# Results for films that contain scandium: surface energy and mean nearest-neighbour distance

This page gives calculated surface energy and mean nearest-neighbour distance for 7 films that contain scandium. The calculations were done in LAMMPS at the rigid-ion Morse level.

```
crystal          crystal structure   film  surface energy (J/m²)  mean nearest-neighbour distance (Å)
ScAl3O6(10-10)               P-3m1  5.4 Å                   1.83                                1.809
Sc2O3(0001)                   R-3c  4.8 Å                   1.83                                1.988
Ba3Sc2O6(101)               I4/mmm  8.1 Å                   0.87                                2.241
CuScO2(11-20)             P6_3/mmc  4.8 Å                   1.21                                1.914
ScAlO3(11-20)                  R3m  8.0 Å                   1.88                                1.854
ScAlMgO4(11-20)                R3m  8.1 Å                   1.64                                1.895
GdScO3(001)                   Pnma  5.4 Å                   1.41                                2.108
```

Of all crystals in the table, Ba3Sc2O6(101) has the largest mean nearest-neighbour distance (2.241 Å) and ScAl3O6(10-10) the smallest mean nearest-neighbour distance (1.809 Å). On the whole, the surface energy and the mean nearest-neighbour distance move in opposite directions: a higher surface energy tends to come with a smaller mean nearest-neighbour distance. Sc2O3(0001) and ScAlMgO4(11-20) go the other way. Although the surface energy of Sc2O3(0001) (1.83 J/m²) is higher than that of ScAlMgO4(11-20) (1.64 J/m²), the mean nearest-neighbour distance of Sc2O3(0001) (1.988 Å) is larger than that of ScAlMgO4(11-20) (1.895 Å).